# Crystals of the WC type compared by maximum zone-centre phonon frequency without LO shift, minimum optical phonon frequency and lattice parameter c

What follows is a table of 14 crystals of the WC type, each given with its maximum zone-centre phonon frequency without LO shift, minimum optical phonon frequency and lattice parameter c. None of these figures was measured: they come from calculations with MACE-MPA-0, carried out in MACE 0.3.16.

| crystal | max. phonon at Γ, no LO shift (cm⁻¹) | min. optical phonon at Γ (cm⁻¹) | c (Å) |
|---|---|---|---|
| AgSn | 116.60 | 62 | 4.654 |
| NbCu | 193.43 | 76 | 4.640 |
| CoAg | 188.58 | 82 | 4.598 |
| AgRu | 161.45 | 86 | 4.817 |
| CuIr | 214.73 | 105 | 4.305 |
| TmSc | 148.56 | 108 | 5.342 |
| CoCu | 245.19 | 110 | 4.227 |
| NiPd | 247.89 | 111 | 4.243 |
| MnCo | 181.50 | 151 | 3.987 |
| CoRh | 258.58 | 157 | 4.192 |
| MoSb | 213.51 | 208 | 3.521 |
| VN | 353.19 | 324 | 2.642 |
| TaN | 446.60 | 421 | 2.835 |
| VC | 502.21 | 473 | 2.669 |

As a rule, though not without exceptions, the minimum optical phonon frequency falls as the lattice parameter c rises. The tendency does not hold everywhere. For TmSc, the lattice parameter c is 5.342 Å, above the 4.640 Å of NbCu, but the minimum optical phonon frequency of TmSc, 108 cm⁻¹, is higher than that of NbCu, 76 cm⁻¹. The 3 crystals that contain silver have a mean lattice parameter c of 4.690 Å, the others one of 3.873 Å. The lattice parameter c ranges from 2.642 Å for VN to 5.342 Å for TmSc.